# Results for point defects in crystals that contain tellurium: maximum shift of a host atom, defect formation energy and outward shift of the neighbours

Each of the 12 point defects in crystals that contain tellurium in the table has been treated with rev-vdW-DF2 in VASP, and the maximum shift of a host atom, defect formation energy and outward shift of the neighbours given there are the results of these calculations.

| crystal | crystal structure | defect | max. shift of a host atom (Å) | defect formation energy (eV) | mean outward shift of neighbours (Å) |
|---|---|---|---|---|---|
| MoTeS | P3m1 | Mo-on-Te antisite (site 2 of 4), cell of 36 atoms | 0.16 | 3.5 | −0.147 |
| MgSnTeS | R3m | S-on-Te antisite, cell of 28 atoms | 0.19 | −0.7 | −0.116 |
| WMo3Te8 | Pmm2 | Mo vacancy (site 1 of 3), cell of 23 atoms | 0.09 | 2.9 | −0.071 |
| GeSb2Te3Se | R3m | Se vacancy, cell of 27 atoms | 0.13 | 1.6 | −0.070 |
| GaGe2SbTe5 | P3m1 | Ge vacancy (site 2 of 2), cell of 35 atoms | 0.37 | 0.4 | −0.059 |
| Ga2TeSe | P6_3mc | Se-on-Te antisite, cell of 32 atoms | 0.06 | −0.6 | −0.056 |
| W3MoTe4Se4 | P3m1 | Se vacancy (site 4 of 4), cell of 35 atoms | 0.04 | 3.6 | −0.043 |
| SnBiSbTe4 | R3m | Sn-on-Bi antisite, cell of 28 atoms | 0.12 | 0.0 | −0.005 |
| Sc2GaAuTe5 | P3m1 | Sc-on-Au antisite, cell of 36 atoms | 0.10 | −3.1 | −0.002 |
| TaWTe4 | P-6m2 | Ta vacancy, cell of 23 atoms | 0.12 | 1.9 | 0.019 |
| Sc2Ge2Te5 | P-3m1 | Te-on-Ge antisite, cell of 36 atoms | 0.17 | 1.7 | 0.147 |
| WMoTe2Se2 | P3m1 | Te-on-W antisite, cell of 24 atoms | 0.56 | 3.5 | 0.249 |

No crystal in the table exceeds the Se vacancy in W3MoTe4Se4 in defect formation energy (3.6 eV), and none falls below the Sc-on-Au antisite in Sc2GaAuTe5 (−3.1 eV). Across these crystals, defect formation energy and outward shift of the neighbours appear to vary independently of one another. Taken together, the 4 crystals that contain molybdenum reach a mean defect formation energy of 3.4 eV. For the remaining crystals the mean is 0.1 eV. Each defect is taken as neutral, and its energy is stated for atoms exchanged with the pure elements.